Crystals that contain indium: elastic constant C11 and formation energy

The elastic constant C11 and formation energy given here for 12 crystals that contain indium are computed values. They come from PBE calculations carried out with CP2K. The mean atomic mass in the table comes from the formula alone. No calculation was needed for it.

| crystal | C11 (GPa) | formation energy (eV/atom) | mean atomic mass (u) |
|---|---|---|---|
| Li3In (I4/mmm) | 24.9 | -0.248 | 33.9 |
| RbCaInP2 (P-4m2) | 46.1 | -0.559 | 60.5 |
| AlIn3Sb2P2 (R3m) | 78.9 | -0.141 | 84.6 |
| Al2InSb3 (P3m1) | 83.3 | -0.156 | 89.0 |
| In2AsP (P3m1) | 91.8 | -0.236 | 83.9 |
| GaInAs2 (P3m1) | 93.1 | -0.258 | 83.6 |
| InBP2 (P3m1) | 116.5 | 0.155 | 46.9 |
| In3AsN2 (I-4m2) | 122.2 | 0.134 | 74.6 |
| AlIn2P2N (P3m1) | 132.8 | -0.165 | 55.4 |
| ZrZn2In (P4/mmm) | 157.6 | -0.301 | 84.2 |
| LaIn2N3 (P-3m1) | 227.0 | -0.201 | 68.4 |
| ScInO3 (R3) | 259.7 | -2.444 | 41.6 |

No clear trend links the mean atomic mass to the elastic constant C11 here.